**Crystals that contain boron: volume per atom and density of states near the Fermi level**

Here are 9 crystals that contain boron. The columns show volume per atom and density of states near the Fermi level. These are calculated values. The method is WC, and the program is SIESTA 5.4.2. The atomic mass column needs no calculation. The formula fixes it.

```
crystal  structure  mean atomic mass (u)  volume per atom (Å³)  DOS within 0.2 eV of the Fermi level (states/eV per atom)
CrB4          Immm                  19.0                  7.34                                                        0.1
Fe3CoB4         Pm                  33.7                  7.79                                                        0.7
NiB           Cmcm                  34.8                  7.91                                                        0.3
CoPd3B4         Pm                  52.7                  9.71                                                        0.4
YB6          Pm-3m                  22.0                  9.78                                                        0.1
BP       NiAs type                  20.9                 10.29                                                        0.3
CoPt3B4         Pm                  85.9                 10.59                                                        0.2
Re3B          Cmcm                 142.4                 12.33                                                        0.6
BSbAsP         R3m                  59.6                 18.63                                                        0.2
```

The mean atomic mass and the volume per atom tend to rise together. A higher mean atomic mass usually comes with a larger volume per atom. Some crystals may not follow. NiB and BP break this trend. NiB has the higher mean atomic mass of the two, 34.8 u against 20.9 u. Yet its volume per atom is smaller: 7.91 Å³ against 10.29 Å³. BSbAsP has the largest volume per atom in the table, at 18.63 Å³. CrB4 has the smallest, at 7.34 Å³.